# Films that contain nitrogen: electron affinity, minimum direct gap and ionisation energy

Here are the calculated electron affinity, minimum direct gap and ionisation energy of 11 films that contain nitrogen. Method: PBE, run in Quantum ESPRESSO. All crystal structures had been relaxed with PBEsol before these calculations.

```
crystal           crystal structure                     film  electron affinity (eV)  minimum direct gap (eV)  ionisation energy (eV)
ScN(001)                  rock salt                    4.5 Å                     2.8                    0.477                   3.302
AlIn2N3(110)                      –  11 Å, Al at the surface                     4.9                    0.514                   5.237
LiMgN(001)                     Pnma                   12.5 Å                     2.4                    0.614                   2.831
MgGeN2(11-20)                  P3m1                   11.2 Å                     4.0                    0.734                   4.766
GaAlN2(110)                  P4/mmm                   10.4 Å                     3.6                    1.478                   4.297
Si4AsN3O2(110)                    –   9 Å, As at the surface                     4.6                    1.492                   5.463
LaVN2F2(110)                   Imma                   10.7 Å                     3.9                    1.520                   5.442
Si4SbN3O2(110)                    –   9 Å, Sb at the surface                     4.2                    1.734                   4.928
Si3N4(0001)                       –    7 Å, N at the surface                     3.8                    1.958                   5.772
Si2Ge2PN3O2(100)                  –   10 Å, P at the surface                     3.7                    1.987                   5.706
BN(11-20)                  wurtzite                    6.4 Å                     2.9                    4.043                   6.483
```

Of all crystals here, BN(11-20) has the largest minimum direct gap (4.043 eV) and ScN(001) the smallest minimum direct gap (0.477 eV). The minimum direct gap and the ionisation energy mostly go together: a larger minimum direct gap usually means a higher ionisation energy. Not all crystals follow this. GaAlN2(110) has a larger minimum direct gap than AlIn2N3(110), 1.478 eV against 0.514 eV. Its ionisation energy, 4.297 eV, is still lower than the 5.237 eV of AlIn2N3(110).